Calculated net spin moment per atom and density of states near the Fermi level for films that contain nickel

The table below lists the net spin moment per atom and density of states near the Fermi level of 19 films that contain nickel, calculated with PBEsol in VASP.

| crystal | crystal structure | film | net moment per atom (μB) | DOS within 0.2 eV of the Fermi level (states/eV per atom) |
|---|---|---|---|---|
| Ni3Mo2Si4(111) | – | 9 Å, Mo at the surface | 0.5 | 0.63 |
| FeNiB2(110) | Amm2 | 5.2 Å | 0.2 | 0.61 |
| CoNiPtRu(110) | P4mm | 7.4 Å | 0.3 | 1.52 |
| NiPd(110) | P4/mmm | 5.7 Å | 0.6 | 1.76 |
| FeNi4(100) | C2/m | 7.1 Å | 1.1 | 1.40 |
| Mn2Fe3Co4Ni6(100) | – | 11 Å, Mn at the surface | 1.7 | 1.04 |
| FeCoNi(11-20) | P3m1 | 6.2 Å | 1.7 | 1.21 |
| NiCu(100) | C2/m | 9.9 Å | 0.2 | 1.05 |
| CoNiPt2(110) | Pmmm | 4.3 Å | 0.9 | 1.57 |
| Fe3Ni2(110) | C2/m | 11.3 Å | 1.8 | 0.98 |
| Fe4Ni(100) | C2/m | 11.5 Å | 2.2 | 1.13 |
| Ni3Pd2(001) | Immm | 13.3 Å | 0.6 | 1.70 |
| Co2Ni3Si5(010) | – | 8 Å, Co at the surface | 0.1 | 0.51 |
| AlCoNi(11-20) | P3m1 | 3.9 Å | 0.5 | 1.30 |
| CoNi2(100) | C2/m | 6.0 Å | 1.0 | 1.47 |
| Co2NiPt(001) | – | 9 Å, Ni at the surface | 1.2 | 1.35 |
| Fe2CoNi(001) | Cmcm | 6.1 Å | 2.0 | 0.95 |
| Ni2Pt(001) | Immm | 15.5 Å | 0.6 | 1.62 |
| CoNi(110) | P4/mmm | 5.2 Å | 1.2 | 1.60 |

- The density of states near the Fermi level and the net spin moment per atom show no clear relation in this table.
- The density of states near the Fermi level is highest for NiPd(110) and lowest for Co2Ni3Si5(010), at 1.76 states/eV per atom and 0.51 states/eV per atom respectively.
- With density of states near the Fermi level values of 1.04 states/eV per atom and 1.05 states/eV per atom, Mn2Fe3Co4Ni6(100) and NiCu(100) are almost equal in this respect. Their net spin moments per atom, 1.7 μB and 0.2 μB, differ clearly.